**Films with (100) faces and their density of states near the Fermi level and mean nearest-neighbour distance**

Calculations with PBEsol in the unnamed code provide the density of states near the Fermi level and mean nearest-neighbour distance of 9 films with (100) faces, which are given in the table below.

| crystal | crystal structure | film | DOS within 0.2 eV of the Fermi level (states/eV per atom) | mean nearest-neighbour distance (Å) |
|---|---|---|---|---|
| RuB2(100) | Pmmn | 18.5 Å | 0.2 | 1.91 |
| Ir2Ru5B14(100) | – | 10 Å, Ir at the surface | 0.3 | 1.90 |
| Fe2Ru5B14(100) | – | 10 Å, Fe at the surface | 0.4 | 1.87 |
| YPd2Ge2(100) | I4/mmm | 8.4 Å | 0.6 | 2.56 |
| ThPt2B2C(100) | I4/mmm | 7.6 Å | 0.7 | 1.90 |
| Fe3Ni2Pt(100) | Pmma | 3.6 Å | 1.0 | 2.40 |
| Al4CoNiRu2(100) | I4/mmm | 4.2 Å | 1.2 | 2.45 |
| ZrTa5Nb(100) | – | 10 Å, Zr at the surface | 1.3 | 2.78 |
| HfTa5Nb(100) | – | 10 Å, Hf at the surface | 1.4 | 2.78 |

Although the mean nearest-neighbour distance is almost equal for RuB2(100) (1.91 Å) and ThPt2B2C(100) (1.90 Å), the density of states near the Fermi level differs markedly, at 0.2 states/eV per atom against 0.7 states/eV per atom. As the mean nearest-neighbour distance increases, the density of states near the Fermi level mostly increases too. Compare RuB2(100) with Fe2Ru5B14(100). The mean nearest-neighbour distance is larger for RuB2(100) (1.91 Å, against 1.87 Å), while the density of states near the Fermi level of RuB2(100) is lower (0.2 states/eV per atom, against 0.4 states/eV per atom). Another case that does not follow the tendency concerns YPd2Ge2(100) and Fe3Ni2Pt(100). YPd2Ge2(100) has the larger mean nearest-neighbour distance of the two (2.56 Å compared with 2.40 Å), whereas its density of states near the Fermi level is lower, at 0.6 states/eV per atom compared with 1.0 states/eV per atom for Fe3Ni2Pt(100).